# Point defects in crystals that contain aluminium: outward shift of the neighbours, defect formation energy and maximum shift of a host atom

The table below lists the outward shift of the neighbours, defect formation energy and maximum shift of a host atom of 7 point defects in crystals that contain aluminium, all calculated with LDA in VASP.

<table>
<tr><th>crystal</th><th>crystal structure</th><th>defect</th><th>mean outward shift of neighbours (Å)</th><th>defect formation energy (eV)</th><th>max. shift of a host atom (Å)</th></tr>
<tr><td>AlIr</td><td>CsCl type</td><td>Ir vacancy, cell of 31 atoms</td><td>-0.121</td><td>1.28</td><td>0.121</td></tr>
<tr><td>HfAl2W3C2</td><td>P3m1</td><td>W-on-Hf antisite, cell of 32 atoms</td><td>-0.030</td><td>1.48</td><td>0.099</td></tr>
<tr><td>Al10WMo</td><td>P312</td><td>Al vacancy (site 3 of 5), cell of 35 atoms</td><td>-0.025</td><td>2.03</td><td>0.136</td></tr>
<tr><td>NbCr2Al2MoC2</td><td>P3m1</td><td>Mo vacancy, cell of 31 atoms</td><td>-0.112</td><td>2.32</td><td>0.113</td></tr>
<tr><td>AlAs</td><td>wurtzite</td><td>As vacancy, cell of 35 atoms</td><td>-0.271</td><td>3.03</td><td>0.502</td></tr>
<tr><td>AlGaIn4As6</td><td>Cm</td><td>In vacancy (site 1 of 4), cell of 35 atoms</td><td>-0.409</td><td>3.18</td><td>0.462</td></tr>
<tr><td>YSc2AlN4</td><td>P2/m</td><td>N vacancy (next to 1 Al, 3 Sc and 2 Y), cell of 31 atoms</td><td>0.063</td><td>3.73</td><td>0.150</td></tr>
</table>

There is a general tendency for the defect formation energy to be higher when the maximum shift of a host atom is larger, but it is a tendency, not a strict rule. For the As vacancy in AlAs and the N vacancy in YSc2AlN4, the maximum shift of a host atom is 0.502 Å and 0.150 Å, and the defect formation energy is 3.03 eV and 3.73 eV. Here the crystal with the larger maximum shift of a host atom has the lower defect formation energy, against the tendency. The highest defect formation energy in the table belongs to the N vacancy in YSc2AlN4 (3.73 eV). The lowest belongs to the Ir vacancy in AlIr (1.28 eV).

For clarity: the defects carry no charge, and the energies assume atoms are exchanged with the pure elements.